The following table summarizes the formation energy and density calculated for 10 crystals that contain caesium, where every calculation used PBE+D3(BJ) in SIESTA.

```json
[
  {"crystal": "CsAuO", "structure": "I4/mmm", "formation energy (eV/atom)": -0.901, "density (g/cm³)": 7.15},
  {"crystal": "Cs4AgAu3O4", "structure": "Fmm2", "formation energy (eV/atom)": -0.897, "density (g/cm³)": 6.67},
  {"crystal": "Cs2AgAuO2", "structure": "Fmmm", "formation energy (eV/atom)": -0.893, "density (g/cm³)": 6.19},
  {"crystal": "Cs2InAgF6", "structure": "Fm-3m", "formation energy (eV/atom)": -2.549, "density (g/cm³)": 5.23},
  {"crystal": "Cs2AgBiI4Br2", "structure": "I4/mmm", "formation energy (eV/atom)": -1.313, "density (g/cm³)": 4.96},
  {"crystal": "Cs3RbAs4O8", "structure": "Pm", "formation energy (eV/atom)": -1.525, "density (g/cm³)": 4.41},
  {"crystal": "CsSnI2Cl", "structure": "Pmmm", "formation energy (eV/atom)": -1.482, "density (g/cm³)": 4.31},
  {"crystal": "CsRbAs2O4", "structure": "Pmc2_1", "formation energy (eV/atom)": -1.522, "density (g/cm³)": 4.30},
  {"crystal": "CsGeBr2Cl", "structure": "Cm", "formation energy (eV/atom)": -1.529, "density (g/cm³)": 4.00},
  {"crystal": "Cs2CdCl2F2", "structure": "I4/mmm", "formation energy (eV/atom)": -2.270, "density (g/cm³)": 3.97}
]
```

- Among the crystals in the table, CsAuO has the highest density (7.15 g/cm³), whereas Cs2CdCl2F2 has the lowest (3.97 g/cm³).
- A higher formation energy is mostly found in crystals whose density is also higher.
- For Cs2InAgF6 and CsRbAs2O4 the tendency does not hold. With 5.23 g/cm³, the density of Cs2InAgF6 is higher than the 4.30 g/cm³ of CsRbAs2O4, yet its formation energy, -2.549 eV/atom, is lower than -1.522 eV/atom.
- Although CsGeBr2Cl and Cs2CdCl2F2 have nearly the same density (4.00 g/cm³ and 3.97 g/cm³), their formation energies differ clearly, at -1.529 eV/atom and -2.270 eV/atom.
- The 3 crystals that contain gold have a mean density of 6.67 g/cm³, while the remaining ones average 4.45 g/cm³.